Films with (001) faces that contain oxygen and their electron affinity, band gap and ionisation energy

The calculations used PBEsol in GPAW 26.7.0 and cover 11 films with (001) faces that contain oxygen. For each, the table gives the electron affinity, band gap and ionisation energy.

| crystal | crystal structure | film | electron affinity (eV) | band gap (eV) | ionisation energy (eV) |
|---|---|---|---|---|---|
| SiO2(001) | – | 9 Å, O at the surface | 3.89 | 3.96 | 7.86 |
| GeSnO4(001) | P2_1/c | 7.4 Å | 6.49 | 0.92 | 7.41 |
| TaInO4(001) | P2/c | 7.8 Å | 3.99 | 2.65 | 6.63 |
| Bi2O3(001) | P-42_1c | 11.1 Å | 4.81 | 1.77 | 6.57 |
| SiGeO4(001) | P-42_1m | 11.2 Å | 5.50 | 0.93 | 6.43 |
| PbSO3(001) | Pnma | 6.8 Å | 2.73 | 3.41 | 6.14 |
| HfTiO4(001) | P2/c | 10.1 Å | 3.86 | 2.20 | 6.06 |
| ZrHfO4(001) | – | 7 Å, O at the surface | 2.28 | 3.58 | 5.86 |
| SrMgO2(001) | Pnma | 16.3 Å | 2.67 | 2.86 | 5.53 |
| BaSnPbO4(001) | – | 13 Å, Pb at the surface | 2.87 | 2.32 | 5.19 |
| MgZnO2(001) | I4_1/amd | 8.5 Å | 3.18 | 1.37 | 4.55 |

Crystals with a larger electron affinity tend to have a higher ionisation energy as well. SiGeO4(001) and SiO2(001) run against this tendency. SiGeO4(001) has the larger electron affinity of the two (5.50 eV against 3.89 eV), yet its ionisation energy is lower (6.43 eV against 7.86 eV). GeSnO4(001) shows the largest electron affinity, 6.49 eV. At the other end, ZrHfO4(001) has the smallest electron affinity, 2.28 eV. The electron affinity is almost equal for SiO2(001) (3.89 eV) and HfTiO4(001) (3.86 eV), whereas the ionisation energy is 7.86 eV and 6.06 eV, respectively.